Here you will find calculated values of the band gaps for 10 crystals that contain aluminium. The calculations were done with r2SCAN+rVV10 in VASP. The crystal structures had been relaxed with r2SCAN before these calculations were made. The mean atomic mass in the table is not a result of the calculations. It follows directly from the chemical formula.

```
crystal       structure  band gap (eV)  mean atomic mass (u)
Al2Ga3InSb6          Cm           0.00                  92.4
Al3Cu2Ir           Cmmm           0.00                  66.7
Al2GaInSb3As         Pm           0.40                  84.8
Al2GaN3           P-3m1           3.58                  27.6
Al3Ir              R-3m           0.00                  68.3
Al5InAs6           Pmm2           1.54                  58.3
AlB4P4N             R3m           1.35                  20.8
Al3GaO6              R3           5.74                  24.7
Al2CO              R-3m           1.19                  20.5
Al4RuOs          Pmc2_1           0.00                  66.5
```

Looking at the band gap and the mean atomic mass side by side, one tends to fall as the other rises. Not every pair follows the trend. Al2GaN3, whose band gap is larger than that of Al2CO (3.58 eV versus 1.19 eV), has a mean atomic mass of 27.6 u, which is higher than the 20.5 u found for Al2CO. If the table is split into the 4 crystals that contain gallium and the rest, the mean band gap is 2.43 eV for the first group and 0.68 eV for the second. Not every crystal here is known to be makeable. Calculations like these cannot settle that, and some of the crystals exist only on paper.